# A table of Young's modulus and Poisson's ratio for crystals that contain cadmium

The table gives calculated Young's modulus and Poisson's ratio for 12 crystals that contain cadmium. The calculations were done in MACE at the MACE-MPA-0+D3(BJ) level. We did not need any calculation for the mean atomic mass, because it comes straight from the formula.

| crystal | Young's modulus (GPa) | mean atomic mass (u) | Poisson's ratio |
|---|---|---|---|
| HgCdSe2 (Cm) | 29 | 117.74 | 0.3876 |
| HgCdTe2 (Cm) | 32 | 142.05 | 0.3623 |
| Cd4Te2SeS (Cm) | 34 | 101.98 | 0.3720 |
| MgZnCd2Te4 (Cm) | 34 | 103.11 | 0.3654 |
| MgBeCd2Te4 (Cm) | 37 | 96.07 | 0.3666 |
| Zn3Cd5Se8 (Cm) | 42 | 86.87 | 0.3629 |
| Cd3S3O10 (P2_1) | 44 | 37.09 | 0.3606 |
| Zn4CdTeSe4 (Imm2) | 51 | 81.74 | 0.3492 |
| BeCd3Se2S2 (Cmm2) | 52 | 71.04 | 0.3528 |
| Mg2ZnCd5O8 (Pm) | 65 | 50.25 | 0.3969 |
| ZnCdH4O4 (P2/m) | 69 | 24.58 | 0.3008 |
| SrCd2O3 (Immm) | 105 | 60.07 | 0.3189 |

In general, the mean atomic mass goes down as the Young's modulus goes up, although not in every case. This does not hold for BeCd3Se2S2 and Cd3S3O10, though: the Young's modulus of BeCd3Se2S2 is higher (52 GPa compared with 44 GPa), yet its mean atomic mass is higher than that of Cd3S3O10 (71.04 u compared with 37.09 u).